I computed the mean nearest-neighbour distance, static permittivity and density for 11 crystals of four elements with r2SCAN, using the unnamed code, and collect the results in the following table.

```
crystal     structure  mean nearest-neighbour distance (Å)  static relative permittivity  density (g/cm³)
La2ZnSiO6         R-3                                 1.96                         27.34             6.90
Sc2AlIn3N6         Cm                                 2.02                         11.40             5.30
YSc2In2N5        Immm                                 2.28                         47.67             6.32
K2Au2GeSe4       Fddd                                 2.63                         10.19             5.56
MgCdSeS          Pmm2                                 2.51                          7.85             4.00
Na4SeSO8         F222                                 1.78                          5.74             2.98
Ga4CN2O         I-42m                                 1.95                         11.42             5.92
YAl2GaN4           Pm                                 1.93                         10.47             4.49
CsPH2O4          P2_1                                 1.46                          5.77             3.25
YSc2GaN4          R3m                                 2.25                         49.77             5.42
ScAl2In3N6       P31m                                 1.98                         10.89             5.39
```

In this table YSc2GaN4 has the highest static permittivity, 49.77, and Na4SeSO8 the lowest, 5.74. Crystals with a higher density mostly have a higher static permittivity as well. The tendency does not hold for K2Au2GeSe4 and Sc2AlIn3N6: although the density of K2Au2GeSe4 (5.56 g/cm³) is higher than that of Sc2AlIn3N6 (5.30 g/cm³), the static permittivity of K2Au2GeSe4 (10.19) is lower than that of Sc2AlIn3N6 (11.40). A further exception is La2ZnSiO6 against YSc2GaN4: La2ZnSiO6 has the higher density (6.90 g/cm³ versus 5.42 g/cm³), but its static permittivity is lower, at 27.34 compared with 49.77. I average the static permittivity separately: 35.97 for the 3 crystals that contain yttrium, and 11.32 for the rest.